Ionisation energy, electron affinity and minimum direct gap across films that contain indium, calculated values

For 6 films that contain indium I calculated the ionisation energy, electron affinity and minimum direct gap with HSE06+D3(BJ) in VASP. The results are in the table that follows. The crystal structures were relaxed beforehand with r2SCAN.

```
crystal          crystal structure   film  ionisation energy (eV)  electron affinity (eV)  minimum direct gap (eV)
InGaZnO4(11-20)                R3m  6.6 Å                    7.34                    4.15                     3.31
Al2InSb2As(010)                 Cm  4.4 Å                    5.60                    3.46                     2.14
AlIn2SbAs2(100)               Imm2  4.4 Å                    5.53                    3.47                     2.06
InAs(110)              zinc blende  8.6 Å                    5.28                    3.79                     1.49
In3P2N(11-20)                 P3m1  7.9 Å                    5.72                    4.26                     1.46
In3Sb2As(100)                I-4m2  9.0 Å                    4.98                    3.76                     1.21
```

InGaZnO4(11-20) has the largest minimum direct gap in the table, at 3.31 eV, and In3Sb2As(100) the smallest minimum direct gap, at 1.21 eV. The data show a positive link between ionisation energy and minimum direct gap, although some crystals may not follow it. I find that In3P2N(11-20) and AlIn2SbAs2(100) break the tendency. In3P2N(11-20) has the higher ionisation energy (5.72 eV to 5.53 eV), while its minimum direct gap, 1.46 eV, is smaller than that of AlIn2SbAs2(100), 2.06 eV.